**Crystals of space group P2/m: maximum atomic spin moment, mean nearest-neighbour distance and density**

Below are 10 crystals of space group P2/m with their maximum atomic spin moment, mean nearest-neighbour distance and density. The values come from calculations with PBE+D3(BJ), run in the unnamed code.

```
crystal  max. spin moment of an atom (μB)  mean nearest-neighbour distance (Å)  density (g/cm³)
VPtSe4                              1.241                               2.5048              7.8
TiVTe4                              1.219                               2.7082              6.9
VSnTe4                              1.119                               2.7336              6.8
VGaTe4                              1.156                               2.7154              6.8
VSnSe4                              0.968                               2.5403              6.0
VPtS4                               1.026                               2.3730              6.0
HfVS4                               0.944                               2.4121              5.3
CoNiO4                              0.701                               1.8709              5.0
FeCoO4                              1.869                               1.8704              4.8
ZrVS4                               0.902                               2.4140              4.0
```

Crystals with a larger mean nearest-neighbour distance mostly have a higher density. Compare VSnTe4 and VPtSe4. VSnTe4 has a larger mean nearest-neighbour distance, 2.7336 Å against 2.5048 Å. Yet its density is lower, 6.8 g/cm³ against 7.8 g/cm³.